## Calculated effective hole mass, effective electron mass, maximum zone-centre phonon frequency without LO shift and density of crystals of space group Pmmn

Using VASP with PBEsol, we calculated the effective hole mass, effective electron mass, maximum zone-centre phonon frequency without LO shift and density of 6 crystals of space group Pmmn. Here are the numbers.

```json
[
  {"crystal": "MgPbS2", "hole mass (mₑ)": 0.386, "electron mass (mₑ)": 0.3, "max. phonon at Γ, no LO shift (cm⁻¹)": 272, "density (g/cm³)": 5.64},
  {"crystal": "ZnPbS2", "hole mass (mₑ)": 0.298, "electron mass (mₑ)": 0.3, "max. phonon at Γ, no LO shift (cm⁻¹)": 278, "density (g/cm³)": 6.72},
  {"crystal": "MgCdO2", "hole mass (mₑ)": 1.293, "electron mass (mₑ)": 0.2, "max. phonon at Γ, no LO shift (cm⁻¹)": 502, "density (g/cm³)": 6.21},
  {"crystal": "HfGeO4", "hole mass (mₑ)": 1.556, "electron mass (mₑ)": 0.3, "max. phonon at Γ, no LO shift (cm⁻¹)": 772, "density (g/cm³)": 8.41},
  {"crystal": "Nb2O5", "hole mass (mₑ)": 2.172, "electron mass (mₑ)": 0.6, "max. phonon at Γ, no LO shift (cm⁻¹)": 968, "density (g/cm³)": 4.55},
  {"crystal": "Ta2O5", "hole mass (mₑ)": 2.165, "electron mass (mₑ)": 0.4, "max. phonon at Γ, no LO shift (cm⁻¹)": 996, "density (g/cm³)": 7.58}
]
```

The largest effective hole mass in the table belongs to Nb2O5 (2.172 mₑ), and the smallest to ZnPbS2 (0.298 mₑ). The maximum zone-centre phonon frequency without LO shift and the effective hole mass mostly move together here. A crystal with a higher maximum zone-centre phonon frequency without LO shift usually also has a larger effective hole mass. One exception is ZnPbS2 compared with MgPbS2: ZnPbS2 has the higher maximum zone-centre phonon frequency without LO shift of the two (278 cm⁻¹ against 272 cm⁻¹), yet its effective hole mass is smaller (0.298 mₑ against 0.386 mₑ).